### Formation energy, mean nearest-neighbour distance and density for crystals that contain germanium: calculated values

The table below lists formation energy, mean nearest-neighbour distance and density for 15 crystals that contain germanium, all calculated with LAK in VASP 6.6.1.

| crystal | structure | formation energy (eV/atom) | mean nearest-neighbour distance (Å) | density (g/cm³) |
|---|---|---|---|---|
| CaCo2Ge2 | I4/mmm | −0.223 | 2.5005 | 6.106 |
| SiGeSn2 | P-4m2 | 0.119 | 2.6649 | 4.769 |
| GeTe | zinc blende | 0.237 | 2.9525 | 4.195 |
| NiIrGe2 | Pmc2_1 | −0.260 | 2.4280 | 10.947 |
| GeSiC2 | R3m | 0.061 | 1.9140 | 4.543 |
| W2SiGe | Cmmm | 0.498 | 2.5624 | 12.871 |
| Si2GeC3 | P3m1 | 0.122 | 1.8182 | 4.004 |
| Ge3Sn2C3 | P3m1 | 0.725 | 2.0332 | 5.746 |
| GeSnO4 | F-43m | −1.580 | 1.7698 | 2.842 |
| Si3Ge2C | P3m1 | 0.390 | 2.1715 | 3.686 |
| W4Si5Ge3 | Cm | −0.024 | 2.6096 | 10.677 |
| Si4GeSn | P3m1 | 0.143 | 2.4324 | 3.575 |
| Si4GeC | P3m1 | 0.392 | 2.1947 | 3.087 |
| IrRuSiGe | P4mm | −0.235 | 2.5627 | 11.803 |
| SiGe7 | P3m1 | 0.025 | 2.4793 | 4.698 |

Sorting the table by density does not bring the formation energy into any clear order. Among the crystals that contain carbon, 5 in number, the mean formation energy is 0.338 eV/atom. For the other crystals it is −0.130 eV/atom.